The minimum direct gaps of crystals of space group P3m1

None of the values in this table are measured. The minimum direct gaps of these 12 crystals of space group P3m1 come from PBE calculations carried out in Quantum ESPRESSO. The crystal structures were relaxed beforehand with a different method, PBEsol. Do not confuse the mean atomic mass with the calculated values. It is taken from the formula.

```
crystal   mean atomic mass (u)  minimum direct gap (eV)
Cd2TeSe                 107.85                    0.243
CdHgS2                   94.28                    0.267
BeCdTeSe                 82.00                    0.510
MgCd2Se3                 81.01                    1.044
ZnCdSeS                  72.21                    1.227
LaInO3                   60.35                    1.674
Al3SbAsP                 51.43                    0.679
Y3GaN4                   49.06                    1.278
Y2GaN3                   48.26                    1.579
AlGa2P3                  43.23                    1.958
AlGa2N3                  34.74                    2.354
Si3GeC4                  25.62                    3.308
```

A larger minimum direct gap usually goes with a lower mean atomic mass in this table. This is a tendency, and it has exceptions. A counterexample is ZnCdSeS, which has a larger minimum direct gap than Al3SbAsP (1.227 eV against 0.679 eV) and still a mean atomic mass that is higher (72.21 u against 51.43 u). Among the crystals that contain cadmium, of which there are 5, the minimum direct gap averages 0.658 eV. The rest of the table averages 1.833 eV. The largest minimum direct gap in the table belongs to Si3GeC4, at 3.308 eV, and the smallest to Cd2TeSe, at 0.243 eV.